Calculated band gap, electron affinity and ionisation energy of films with (0001) faces

Below are the band gap, electron affinity and ionisation energy of 6 films with (0001) faces. All values come from HSE06 calculations run in VASP 6.6.1. The crystal structures used here had been relaxed beforehand with r2SCAN.

| crystal | crystal structure | film | band gap (eV) | electron affinity (eV) | ionisation energy (eV) |
|---|---|---|---|---|---|
| CrSi2(0001) | P6_422 | 10.5 Å | 0.455 | 3.775 | 4.2 |
| Te(0001) | P3_121 | 6.0 Å | 0.542 | 5.481 | 6.0 |
| Sn3N4(0001) | P6_3/m | 3.4 Å | 2.283 | 4.534 | 6.8 |
| GaP(0001) | R-3m | 6.4 Å | 2.647 | 2.598 | 5.2 |
| SnO2(0001) | P3_221 | 8.3 Å | 3.412 | 5.146 | 8.6 |
| Sc2O3(0001) | R-3c | 4.8 Å | 3.544 | 1.264 | 4.8 |

On the whole, the electron affinity goes up with the ionisation energy: where the ionisation energy is higher, the electron affinity is mostly larger too. One exception is Sn3N4(0001) compared with Te(0001): Sn3N4(0001) has the higher ionisation energy of the two (6.8 eV against 6.0 eV), yet its electron affinity is smaller (4.534 eV against 5.481 eV). The ionisation energy is highest for SnO2(0001) (8.6 eV) and lowest for CrSi2(0001) (4.2 eV).